Here we report the transverse speed of sound and band gap for 12 crystals that contain aluminium, all calculated with PBEsol using GPAW 26.7.0.

| crystal | structure | transverse speed of sound (km/s) | band gap (eV) |
|---|---|---|---|
| TiAlWC | P-3m1 | 3.81 | 0.0 |
| Al2RhRu | Heusler | 3.91 | 0.0 |
| ScAl3 | Cu3Au type | 4.87 | 0.0 |
| LiAlSi | half-Heusler | 5.22 | 0.0 |
| Al3In | Cmmm | 1.99 | 0.0 |
| TiTaAlW | P4mm | 2.68 | 0.0 |
| Sc3AlN4 | Pm-3m | 6.33 | 0.3 |
| Al6Sb3As2P | Pmm2 | 2.98 | 0.4 |
| AlAgS2 | I-42d | 2.29 | 1.8 |
| YAlO3 | cubic perovskite | 5.19 | 2.8 |
| CsAlF4 | I-4m2 | 1.41 | 6.7 |
| AlF3 | R-3c | 4.40 | 7.7 |

The band gap varies without any clear dependence on the transverse speed of sound. The transverse speed of sound ranges from 1.41 km/s for CsAlF4 to 6.33 km/s for Sc3AlN4.